We calculated the volume per atom, maximum zone-centre phonon frequency without LO shift and minimum optical phonon frequency of 10 elemental crystals with vdW-DF-cx in SIESTA 5.4.2, and the table summarizes the results.

| crystal | volume per atom (Å³) | max. phonon at Γ, no LO shift (cm⁻¹) | min. optical phonon at Γ (cm⁻¹) |
|---|---|---|---|
| Co (P6_3/mmc) | 10.52 | 240.9 | 114.2 |
| Mg (hcp) | 22.88 | 264.4 | 153.1 |
| Tl (hcp) | 29.72 | 85.9 | 30.0 |
| Cd (hcp) | 20.99 | 96.8 | 36.2 |
| Ge (I4_1/amd) | 19.35 | 143.4 | 52.8 |
| In (I4_1/amd) | 27.53 | 118.1 | 17.0 |
| Cu (hcp) | 11.49 | 280.8 | 115.3 |
| In (hcp) | 26.68 | 110.6 | 24.1 |
| Ti (hcp) | 16.90 | 193.1 | 128.2 |
| Ru (P6_3/mmc) | 13.51 | 232.4 | 110.2 |

Crystals with a higher maximum zone-centre phonon frequency without LO shift mostly have a smaller volume per atom, though this is a tendency and not a strict rule. The trend does not hold for Mg and Ti. The maximum zone-centre phonon frequency without LO shift is 264.4 cm⁻¹ for Mg and 193.1 cm⁻¹ for Ti, while the volume per atom is 22.88 Å³ and 16.90 Å³ respectively, so the volume per atom of Mg is larger.